The following 15 crystals of space group P3m1 are listed with their volume per atom and formation energy, as calculated with rev-vdW-DF2 in the program VASP. Unlike the other columns, the mean atomic mass is not calculated but taken from the formula of each crystal.

```
crystal      mean atomic mass (u)  volume per atom (Å³)  formation energy (eV/atom)
AlBCO                       16.45                  9.84                       -1.22
ScGa2BN4                    31.41                 10.04                       -0.65
ZnCd2SnO5                   54.32                 13.04                       -1.17
Hf3Si3Ge2C4                 67.75                 15.63                        0.00
GeSn8C7                     69.15                 17.56                        0.76
AuBIN                       87.17                 18.76                        0.68
GePbSeC                     92.70                 19.98                        0.36
Mo4Se7S                     80.72                 20.15                       -0.72
AlAgSb2S5                   59.85                 20.87                       -0.48
HfWSe3S                    105.22                 21.85                       -0.91
WSbS3                       80.36                 22.30                       -0.11
CdGeSe                      88.00                 23.43                       -0.09
AlAgSb2Te5                 112.93                 28.82                       -0.16
AlSb2AsTe5                 109.27                 29.55                       -0.09
ZnSnPbTe3                  129.01                 30.24                       -0.27
```

The mean atomic mass generally follows the volume per atom. A larger volume per atom usually comes with a higher mean atomic mass, though not in every case. The trend does not hold everywhere. Compared with GePbSeC, WSbS3 has a larger volume per atom (22.30 Å³ against 19.98 Å³), but its mean atomic mass is lower (80.36 u against 92.70 u). Likewise, the mean atomic mass of AlAgSb2S5 is lower than that of AuBIN (59.85 u and 87.17 u), even though AlAgSb2S5 has a larger volume per atom (20.87 Å³ and 18.76 Å³).